Results for films that contain tantalum: surface energy and mean nearest-neighbour distance

Calculations with PET-OMat-S+D3(BJ), carried out in UPET, gave the surface energy and mean nearest-neighbour distance of 9 films that contain tantalum shown in the table.

```
crystal,crystal structure,film,surface energy (J/m²),mean nearest-neighbour distance (Å)
TaAs(100),I4_1md,5.1 Å,2.902,2.5885
TaNbP2(010),Imm2,8.3 Å,3.439,2.4694
LiTaO3(010),Cmcm,7.5 Å,2.931,1.8818
TaNbSb2(010),Imm2,7.5 Å,2.185,2.7710
TaAgS3(001),Pnma,12.3 Å,0.318,2.3716
MgTa2O6(001),P4_2/mnm,18.4 Å,2.317,1.9493
TaVO5(010),P2_1/m,3.7 Å,0.645,1.7887
TaNO(001),P2_1/c,10.1 Å,2.198,1.9753
TaP2(100),C2/m,3.9 Å,2.591,2.3600
```

The mean nearest-neighbour distance and the surface energy did not show any consistent trend with respect to each other in this set. The crystals TaAgS3(001) and TaP2(100) had nearly the same mean nearest-neighbour distance (2.3716 Å and 2.3600 Å) but clearly different values of surface energy (0.318 J/m² and 2.591 J/m²).